### Films that contain nitrogen: calculated ionisation energy and minimum direct gap

The following table gives calculated ionisation energy and minimum direct gap for 11 films that contain nitrogen. The calculations used LDA and were carried out in CP2K. Before these calculations, all structures had been relaxed with PBEsol.

| crystal | crystal structure | film | ionisation energy (eV) | minimum direct gap (eV) |
|---|---|---|---|---|
| Sc3AlN4(010) | C2/m | 4.6 Å | 3.9 | 0.323 |
| In6PN5(10-10) | P31m | 10.9 Å | 5.4 | 0.481 |
| Sc3Ga2N5(110) | I4/mmm | 4.4 Å | 4.2 | 0.485 |
| Sc2Al2InN5(100) | C2/m | 13.2 Å | 4.3 | 0.645 |
| NaSnN(11-20) | P6_3mc | 10.0 Å | 3.6 | 0.714 |
| Y2Sc2InN5(010) | Immm | 4.7 Å | 4.0 | 0.978 |
| B2PN(11-20) | P3m1 | 5.8 Å | 5.5 | 1.042 |
| Al2PN(11-20) | P3m1 | 5.2 Å | 5.5 | 1.539 |
| Al3InN4(010) | Cm | 6.4 Å | 5.9 | 1.812 |
| Ti2N2O(010) | Cmc2_1 | 6.0 Å | 5.0 | 2.184 |
| NaN3(100) | C2/m | 8.9 Å | 5.8 | 4.212 |

Sorting by minimum direct gap and by ionisation energy gives broadly similar orders, since crystals with a larger minimum direct gap tend to have a higher ionisation energy. A counterexample: Y2Sc2InN5(010) (minimum direct gap 0.978 eV, ionisation energy 4.0 eV) and In6PN5(10-10) (minimum direct gap 0.481 eV, ionisation energy 5.4 eV). The minimum direct gap of Y2Sc2InN5(010) is larger, yet its ionisation energy is lower. With almost equal minimum direct gap, 0.481 eV for In6PN5(10-10) and 0.485 eV for Sc3Ga2N5(110), the two crystals still differ clearly in ionisation energy, at 5.4 eV and 4.2 eV. The 4 crystals that contain scandium have a mean minimum direct gap of 0.608 eV. The others average 1.712 eV.